### Results for films with (010) faces: ionisation energy and minimum direct gap

Here are the ionisation energy and minimum direct gap I got for 16 films with (010) faces. All values were calculated in VASP with PBEsol. All structures had been relaxed with PBE first, and the calculations here were done on those.

```
crystal          crystal structure              film  ionisation energy (eV)  minimum direct gap (eV)
YTaO4(010)                    P2/c            16.6 Å                    7.56                      4.2
MgWO4(010)                    P2/c            17.3 Å                    6.95                      3.3
NaAlO2(010)                 Pna2_1            10.6 Å                    5.69                      3.0
ZnWO4(010)                    P2/c            11.6 Å                    7.27                      2.9
MgV2O6(010)                   C2/m             6.9 Å                    7.55                      2.8
Ta2O5(010)                    Cmmm            13.1 Å                    5.67                      1.9
Na2S(010)                     Pnma            10.8 Å                    4.13                      1.8
GaInS3(010)                     Cm             7.6 Å                    6.26                      1.6
In2Te2S(010)                    Cm             8.5 Å                    5.49                      1.3
SiGe3Sn2(010)                   Cm   8.5 Å, H-capped                    4.59                      1.1
TlAgTe(010)                   Pnma             7.4 Å                    4.71                      1.0
SiGe(010)                     Imm2  17.8 Å, H-capped                    4.42                      0.8
MgZnO2(010)                   C2/m             7.6 Å                    4.88                      0.8
Ge3TeSeS(010)                   Cm            10.0 Å                    5.02                      0.7
GaIn2SbAs2(010)               Imm2            13.1 Å                    4.60                      0.4
BaPSe3(010)                 P2_1/c             8.1 Å                    4.36                      0.2
```

There was a general tendency for a larger minimum direct gap to go with a higher ionisation energy. Na2S(010) and Ge3TeSeS(010) did not fit this. The minimum direct gap of Na2S(010) was larger (1.8 eV against 0.7 eV), but its ionisation energy was lower, 4.13 eV against 5.02 eV.

Averaged over the 7 crystals that contain oxygen, the minimum direct gap was 2.7 eV. For the others the mean was 1.0 eV. In terms of minimum direct gap, YTaO4(010) was at the top with 4.2 eV and BaPSe3(010) at the bottom with 0.2 eV.